**Table of volume per atom and density of states near the Fermi level for crystals of three elements**

I ran r2SCAN calculations in VASP 6.6.1 for 13 crystals of three elements, and the table gives their volume per atom and density of states near the Fermi level. Mean atomic masses are taken from the formulas and are not calculated results.

```
crystal    structure  volume per atom (Å³)  mean atomic mass (u)  DOS within 0.2 eV of the Fermi level (states/eV per atom)
Pt3IrSi4          Pm                  14.8                   111                                                       0.22
Pd2Pt4Ge3       Amm2                  15.4                   135                                                       0.22
SrCo3O4       P4/mmm                  13.5                    41                                                       0.28
Na2IN          P-6m2                  24.0                    47                                                       0.33
ZrBeB          P-6m2                  11.8                    37                                                       0.34
Al3WN2          Imm2                  11.3                    49                                                       0.40
Hf2Ti3N5      I4/mmm                  10.4                    57                                                       0.40
BeGaPt2      Heusler                  13.3                   117                                                       0.43
TiVSi4          Amm2                  13.5                    35                                                       0.44
TaMo3C4        Pm-3m                  10.6                    65                                                       0.52
TiIrSi2       Pmc2_1                  14.1                    74                                                       0.56
SrFe2As2      I4/mmm                  18.0                    70                                                       0.58
V2SeS           Imm2                  14.3                    53                                                       0.81
```

For TiIrSi2 the density of states near the Fermi level is 0.56 states/eV per atom and for V2SeS it is 0.81 states/eV per atom, a clear difference, even though their volume per atom values, 14.1 Å³ and 14.3 Å³, are nearly the same. Knowing the volume per atom of a crystal in this set says little about its density of states near the Fermi level. The 3 crystals that contain platinum have a mean density of states near the Fermi level of 0.29 states/eV per atom, the others a mean of 0.47 states/eV per atom.